The following table gives calculated longitudinal speed of sound, shear modulus and Poisson's ratio for 9 crystals that contain tantalum. The calculations used PET-OMat-S as implemented in UPET.

| crystal | structure | longitudinal speed of sound (km/s) | shear modulus (GPa) | Poisson's ratio |
|---|---|---|---|---|
| Ta2Nb2WGe5 | R-3m | 4.32 | 32.7 | 0.3946 |
| HfTa2N3 | P-3m1 | 5.20 | 79.6 | 0.3733 |
| Hf2Ta3N5 | R-3m | 5.26 | 85.4 | 0.3644 |
| TaNb4N5 | C2/m | 6.71 | 104.1 | 0.3348 |
| TiTaMo2Si4 | Pmm2 | 5.96 | 64.4 | 0.3341 |
| TaNbV2O8 | Imm2 | 7.19 | 82.2 | 0.3200 |
| TaNiGe | P6_3mc | 4.95 | 84.5 | 0.2943 |
| TaNbCN | Pma2 | 6.70 | 148.0 | 0.2933 |
| TiTa3B4 | Pm-3m | 6.00 | 126.1 | 0.2653 |

As the Poisson's ratio increases, the shear modulus tends to decrease. Take Hf2Ta3N5 and TiTaMo2Si4. The Poisson's ratio of Hf2Ta3N5 is higher, 0.3644 against 0.3341, but its shear modulus, 85.4 GPa, is higher than that of TiTaMo2Si4, 64.4 GPa. The Poisson's ratio hardly distinguishes TaNiGe from TaNbCN, at 0.2943 and 0.2933, whereas the shear modulus differs clearly: 84.5 GPa against 148.0 GPa.

Calculations of this kind do not establish whether all of these crystals can be synthesized, and some of them exist only as theoretical structures.